**Comparing crystals that contain yttrium by c-axis thermal expansion coefficient at 300 K and Poisson's ratio**

The table below lists the c-axis thermal expansion coefficient at 300 K and Poisson's ratio of 9 crystals that contain yttrium, all calculated with PET-OMAD-S in UPET.

| crystal | structure | c-axis thermal expansion coefficient at 300 K (×10⁻⁶/K) | Poisson's ratio |
|---|---|---|---|
| YAlN2 | P3m1 | -4 | 0.409 |
| YCuO2 | R-3m | 12 | 0.309 |
| YC2 | I4/mmm | 6 | 0.308 |
| YPO4 | I4_1/amd | 6 | 0.301 |
| LuYP2O8 | I-4m2 | -1 | 0.279 |
| YScInN3 | P3m1 | 9 | 0.266 |
| CsYTe2 | R-3m | 20 | 0.253 |
| RbYS2 | R-3m | 23 | 0.245 |
| LiYTe2 | R-3m | 22 | 0.202 |

The largest c-axis thermal expansion coefficient at 300 K belongs to RbYS2, at 23 ×10⁻⁶/K. At the other end sits YAlN2, whose c-axis thermal expansion coefficient at 300 K of -4 ×10⁻⁶/K is the smallest in the table. One trend stands out: when the c-axis thermal expansion coefficient at 300 K is larger, the Poisson's ratio is in most cases lower. Exceptions do occur, such as YCuO2 compared with LuYP2O8. With 12 ×10⁻⁶/K against -1 ×10⁻⁶/K, YCuO2 has the larger c-axis thermal expansion coefficient at 300 K, but its Poisson's ratio (0.309) is higher than that of LuYP2O8 (0.279).